### Calculated elastic constant C33, elastic constant C44, elastic constant C11 and volume per atom: crystals of space group P-3m1

Calculated elastic constant C33, elastic constant C44, elastic constant C11 and volume per atom of 12 crystals of space group P-3m1 are given below. Method: rVV10. Program: unnamed code.

| crystal | C33 (GPa) | C44 (GPa) | C11 (GPa) | volume per atom (Å³) |
|---|---|---|---|---|
| WMoSe4 | 56 | 14.14 | 169 | 21.35 |
| BiTe | 43 | 26.22 | 67 | 36.32 |
| Ge2Sb2Se5 | 55 | 29.01 | 93 | 26.23 |
| VCrTe4 | 50 | 15.80 | 70 | 26.60 |
| MgGe2Br6 | 28 | 6.04 | 47 | 29.01 |
| ZrPt3S8 | 36 | 15.16 | 135 | 20.41 |
| TaWS4 | 59 | 9.53 | 202 | 19.33 |
| Si2SeS3 | 37 | 9.26 | 172 | 19.61 |
| TaWSe4 | 58 | 10.01 | 157 | 22.17 |
| NiPtO4 | 54 | 17.43 | 297 | 11.10 |
| TaNb3S8 | 53 | 14.38 | 147 | 19.96 |
| TaWTe4 | 50 | 13.53 | 108 | 27.45 |

As a tendency, elastic constant C11 is lower in crystals whose volume per atom is larger. WMoSe4 and TaNb3S8 depart from this. The volume per atom of WMoSe4 is larger (21.35 Å³ against 19.96 Å³), but its elastic constant C11 is higher (169 GPa against 147 GPa).

TaWSe4 and ZrPt3S8 form another exception: TaWSe4 has the larger volume per atom (22.17 Å³ against 20.41 Å³), yet its elastic constant C11 is higher (157 GPa against 135 GPa). The 3 crystals that contain tellurium have a mean volume per atom of 30.12 Å³, the others one of 21.02 Å³. Of the crystals listed, BiTe has the largest volume per atom and NiPtO4 the smallest.